Using VASP 6.6.1 and RPBE, the minimum direct gaps were calculated for 8 crystals that contain tin, as listed in the table below. Each crystal structure had first been relaxed with r2SCAN, and these calculations build on that. The mean atomic mass needs no calculation, since the formula alone fixes it.

| crystal | minimum direct gap (eV) | mean atomic mass (u) |
|---|---|---|
| CsRbSnI5Br (Imm2) | 0.4 | 116.83 |
| Mg2GeSnO6 (R3) | 2.9 | 33.59 |
| CsRbSnI5Cl (Imm2) | 0.5 | 111.89 |
| Zn2CdSn3Se3S3 (P31m) | 1.1 | 77.70 |
| SnSiO4 (C222_1) | 3.3 | 35.13 |
| Cu2ZnSnS4 (I-4) | 0.3 | 54.93 |
| CsRbSnI5F (Imm2) | 0.8 | 110.07 |
| GeSnO4 (I-4m2) | 2.1 | 42.56 |

As a rule, the minimum direct gap goes down as the mean atomic mass goes up, though not in every case. CsRbSnI5Cl and Cu2ZnSnS4 go against this: CsRbSnI5Cl has a mean atomic mass of 111.89 u and Cu2ZnSnS4 one of 54.93 u, but the minimum direct gap is 0.5 eV for CsRbSnI5Cl and 0.3 eV for Cu2ZnSnS4, so that of CsRbSnI5Cl is larger.

In the series CsRbSnI5F 0.8 eV, CsRbSnI5Cl 0.5 eV, CsRbSnI5Br 0.4 eV, only one element changes, moving down its group, and the minimum direct gap goes down at every step. Of all the crystals listed, SnSiO4 comes out with the largest minimum direct gap (3.3 eV), while Cu2ZnSnS4 has the smallest (0.3 eV). Averaged over the 3 crystals that contain oxygen, the minimum direct gap is 2.8 eV. For the rest it is 0.6 eV.